## Values of density of states near the Fermi level, formation energy and Fermi velocity for a set of crystals that contain nickel

Below are the density of states near the Fermi level, formation energy and Fermi velocity of 15 crystals that contain nickel, all calculated with PBEsol in GPAW.

```
crystal            DOS within 0.2 eV of the Fermi level (states/eV per atom)  formation energy (eV/atom)  mean Fermi velocity (×10⁵ m/s)
Ni2AuSb (Heusler)                                                       0.60                     -0.0551                           5.332
AlCoNi (P3m1)                                                           1.04                     -0.1379                           2.145
MnCoNi2 (F-43m)                                                         1.65                      0.1079                           1.397
MnCoNiPd (P4mm)                                                         1.01                      0.0749                           2.519
TaIn2Ni (I4/mmm)                                                        1.37                      0.3246                           2.017
NiIr2 (Immm)                                                            1.10                     -0.0090                           3.719
NiCu2Ru (P4/mmm)                                                        1.39                      0.3054                           2.109
TaNiH (Amm2)                                                            0.68                     -0.1011                           4.336
NbCoNiIr (Pmmm)                                                         0.65                     -0.3777                           2.886
NiRu2 (P-3m1)                                                           1.39                      0.1491                           3.662
NiPtW (Imm2)                                                            0.58                     -0.2480                           4.562
Ni2AgGe (Heusler)                                                       0.58                     -0.0501                           5.694
TiNi (P4/mmm)                                                           1.31                     -0.3689                           3.533
Ni2RhMo (P3m1)                                                          1.33                      0.0458                           2.577
CoNiPt2 (Cm)                                                            1.17                     -0.0533                           2.852
```

Take NbCoNiIr and CoNiPt2. Their Fermi velocity is almost equal (2.886 ×10⁵ m/s against 2.852 ×10⁵ m/s), while their density of states near the Fermi level differs clearly (0.65 states/eV per atom against 1.17 states/eV per atom). Where the Fermi velocity is higher, the density of states near the Fermi level tends to be lower. Compare NiRu2 with AlCoNi. The Fermi velocity of NiRu2 is higher (3.662 ×10⁵ m/s against 2.145 ×10⁵ m/s), and still its density of states near the Fermi level of 1.39 states/eV per atom is higher than that of AlCoNi, which is 1.04 states/eV per atom. Likewise, TiNi has a higher Fermi velocity than MnCoNiPd, 3.533 ×10⁵ m/s against 2.519 ×10⁵ m/s, but a higher density of states near the Fermi level, 1.31 states/eV per atom against 1.01 states/eV per atom.